# Crystals of three elements: volume per atom, band gap and maximum zone-centre phonon frequency without LO shift

For 13 crystals of three elements, the table gives the volume per atom, band gap and maximum zone-centre phonon frequency without LO shift as obtained from PBEsol+U calculations carried out with VASP.

```
crystal,volume per atom (Å³),band gap (eV),"max. phonon at Γ, no LO shift (cm⁻¹)"
ZnPbTe2 (P-4m2),35.82,0.247,158.11
VCu3Te4 (P-43m),25.04,0.673,295.10
Zn2TeSe (P3m1),24.43,0.799,213.25
VCu3Se4 (P-43m),21.47,1.138,357.24
LaCuO2 (R-3m),17.61,3.106,637.52
FePI (Pmn2_1),17.49,0.689,373.76
NbFeSb (half-Heusler),16.84,0.533,266.27
WMoO6 (Fm-3m),13.69,0.332,1024.09
SrMoO3 (cubic perovskite),12.46,0.000,655.17
PbTiO3 (P4mm),12.41,1.910,563.78
ZnCdO2 (P4/mmm),11.27,0.000,514.85
TiSiO4 (I-4m2),10.26,2.574,804.89
ZnSiN2 (P3m1),10.19,1.131,991.45
```

There is a general tendency in the table for the maximum zone-centre phonon frequency without LO shift to be lower when the volume per atom is larger. An exception is found in WMoO6 and ZnCdO2, where the crystal with the larger volume per atom, WMoO6 (13.69 Å³ against 11.27 Å³), has the higher maximum zone-centre phonon frequency without LO shift, 1024.09 cm⁻¹ against 514.85 cm⁻¹. One more exception involves VCu3Se4 and NbFeSb. If we compare the two, the volume per atom of VCu3Se4 is larger, 21.47 Å³ against 16.84 Å³. Its maximum zone-centre phonon frequency without LO shift, however, is higher: 357.24 cm⁻¹ for VCu3Se4 and 266.27 cm⁻¹ for NbFeSb. The 3 crystals that contain tellurium have a mean maximum zone-centre phonon frequency without LO shift of 222.15 cm⁻¹, compared with 618.90 cm⁻¹ for the rest.